VASP was used to calculate the volume per atom, formation energy and maximum atomic spin moment of 8 crystals that contain yttrium with PBE, and the results were entered in the table. The mean atomic mass was not a calculated result. It followed directly from the chemical formula.

```
crystal               volume per atom (Å³)  formation energy (eV/atom)  mean atomic mass (u)  max. spin moment of an atom (μB)
YCo4C4 (P4_2/nmc)                      9.2                        0.14                  41.4                              0.00
Y2CoO4 (I4/mmm)                       11.9                       -2.57                  43.0                              1.36
Y3Co6NiC2 (P6_3/mmc)                  12.8                       -0.26                  58.6                              0.00
Y3Ni7B2 (P6_3/mmc)                    13.3                       -0.50                  58.3                              0.00
YFeGe3 (Cmmm)                         18.6                       -0.43                  72.5                              0.00
Y3VAu5 (R-3)                          21.3                       -0.68                 144.7                              2.20
Y3MnAu5 (R-3)                         21.4                       -0.72                 145.2                              3.94
Y4MnIn (F-43m)                        26.9                       -0.15                  87.6                              2.67
```

Crystals with a higher mean atomic mass tended to have a larger maximum atomic spin moment as well. Compared with Y2CoO4, YFeGe3 had a higher mean atomic mass, 72.5 u against 43.0 u, but a smaller maximum atomic spin moment, 0.00 μB against 1.36 μB, contrary to the tendency. Taken separately, the 3 crystals that contain cobalt averaged 0.45 μB in maximum atomic spin moment, while the others averaged 1.76 μB. The mean atomic mass was almost equal for Y3VAu5 (144.7 u) and Y3MnAu5 (145.2 u), whereas the maximum atomic spin moment was distinctly different (2.20 μB and 3.94 μB).

As is usual with PBE, the volumes were expected to come out slightly larger than measured, and the densities slightly too low.